Minimum optical phonon frequency and volume per atom in crystals of space group P3m1 that contain nitrogen

The table lists the minimum optical phonon frequency and volume per atom of 9 crystals of space group P3m1 that contain nitrogen. All values were calculated with PET-OMAD-S in UPET 0.3.1.

| crystal | min. optical phonon at Γ (cm⁻¹) | volume per atom (Å³) |
|---|---|---|
| AlB2N3 | 232.4 | 7.377 |
| InB2PN2 | 125.3 | 10.976 |
| Sc2GaInN4 | 69.1 | 13.770 |
| GaB2SbN2 | 68.9 | 11.681 |
| Al2Ga4P3N3 | 50.4 | 15.093 |
| Al6Sb2P3N | 29.2 | 21.113 |
| Al3In3Sb2N4 | -30.9 | 17.834 |
| Ga2InBi3N6 | -37.8 | 16.120 |
| Sc2InBN4 | -311.6 | 12.644 |

The minimum optical phonon frequency and the volume per atom tend to move in opposite directions. A higher minimum optical phonon frequency usually comes with a smaller volume per atom. Compare Al6Sb2P3N and Sc2InBN4. The minimum optical phonon frequency of Al6Sb2P3N is higher: 29.2 cm⁻¹ against -311.6 cm⁻¹. But its volume per atom is larger: 21.113 Å³ against 12.644 Å³. Crystals that contain boron: 4 entries, mean volume per atom 10.669 Å³. All others: mean volume per atom 16.786 Å³. Al6Sb2P3N has the largest volume per atom in the table, 21.113 Å³. AlB2N3 has the smallest volume per atom, 7.377 Å³. Negative values in the table are imaginary frequencies. Where one appears, the structure is not stable as given. Some of these crystals exist only as calculations. Whether all of them can be made is not shown here.